Calculated density of states near the Fermi level, maximum atomic spin moment and mean nearest-neighbour distance of crystals of space group P4_2/mmc

Listed below are 6 crystals of space group P4_2/mmc together with their density of states near the Fermi level, maximum atomic spin moment and mean nearest-neighbour distance, as calculated in Quantum ESPRESSO 7.5 at the PBEsol level.

```
crystal,DOS within 0.2 eV of the Fermi level (states/eV per atom),max. spin moment of an atom (μB),mean nearest-neighbour distance (Å)
MnPtBi,0.49,4.091,2.763
MnPtSb,0.46,3.984,2.692
MnPtSn,0.48,3.946,2.681
MnPtAs,0.43,3.891,2.588
MnPtGe,0.48,3.728,2.565
FeO,0.96,1.840,1.885
```

The density of states near the Fermi level ranges from 0.43 states/eV per atom for MnPtAs up to 0.96 states/eV per atom for FeO. Sorting the crystals by mean nearest-neighbour distance does not bring any clear order to the density of states near the Fermi level. Consider MnPtAs 0.43 states/eV per atom, MnPtSb 0.46 states/eV per atom, MnPtBi 0.49 states/eV per atom. Here a single element moves down its group, and with each step the density of states near the Fermi level becomes larger.